### Crystals that contain selenium compared by band gaps

We take 6 crystals that contain selenium and compare their band gaps, calculated with HSEsol using the unnamed plane-wave code. Structure relaxation was done first, with HSE06, and the values here build on those structures. The mean atomic mass column comes from the formula alone, not from the calculations.

```
crystal      structure  band gap (eV)  mean atomic mass (u)
Zn4CdTe4Se        Imm2           1.81                    96
MgZn3Se4            Cm           2.44                    67
MgSn2Pb2Se5       Imm2           0.36                   107
MgZn3Se4            Cc           2.49                    67
MgZn3Se4            Pm           2.45                    67
Zn4CdTeSe4        Imm2           1.43                    82
```

The largest band gap belongs to MgZn3Se4 (Cc), at 2.49 eV, and the smallest band gap to MgSn2Pb2Se5, at 0.36 eV. On the whole, the crystals with a higher mean atomic mass are the ones with a smaller band gap. Compare Zn4CdTe4Se and Zn4CdTeSe4. The mean atomic mass of Zn4CdTe4Se is higher (96 u against 82 u), but its band gap is larger (1.81 eV against 1.43 eV).